We computed mean nearest-neighbour distance and work function with PBEsol in SIESTA for 15 films with (010) faces, and the table gives the results.

| crystal | crystal structure | film | mean nearest-neighbour distance (Å) | work function (eV) |
|---|---|---|---|---|
| MgZn3O4(010) | Amm2 | 3.9 Å | 1.919 | 5.3 |
| MgCu2O3(010) | Pmmn | 18.7 Å | 1.960 | 5.5 |
| ZrHfO4(010) | Cmmm | 3.5 Å | 2.046 | 5.4 |
| PtSi(010) | Pnma | 7.2 Å | 2.385 | 4.9 |
| Mn2Fe3Co5(010) | – | 10 Å, Mn at the surface | 2.397 | 4.5 |
| NiPtGe2(010) | Pmc2_1 | 12.1 Å | 2.406 | 4.6 |
| Fe3Co5W2(010) | – | 10 Å, W at the surface | 2.432 | 4.7 |
| ZrHfNi2(010) | – | 10 Å, Hf at the surface | 2.595 | 3.4 |
| SrZn2Si2(010) | Imm2 | 4.4 Å | 2.601 | 3.6 |
| ZrNi(010) | – | 10 Å, Zr at the surface | 2.605 | 3.0 |
| Al2CuAg2(010) | Immm | 5.9 Å | 2.641 | 4.2 |
| AgSe(010) | C2/c | 8.2 Å | 2.675 | 5.1 |
| Ca2Cu(010) | Pnma | 8.3 Å | 2.757 | 2.0 |
| In2Sn(010) | C2/m | 5.0 Å | 3.156 | 4.0 |
| InPb(010) | C2/m | 10.3 Å | 3.256 | 3.7 |

On the whole, a crystal with a larger mean nearest-neighbour distance usually has a smaller work function. Look at AgSe(010) and Mn2Fe3Co5(010) to see that the rule is not strict: AgSe(010) has a larger mean nearest-neighbour distance (2.675 Å against 2.397 Å), but a larger work function (5.1 eV against 4.5 eV). The mean nearest-neighbour distance runs from 1.919 Å for MgZn3O4(010) up to 3.256 Å for InPb(010).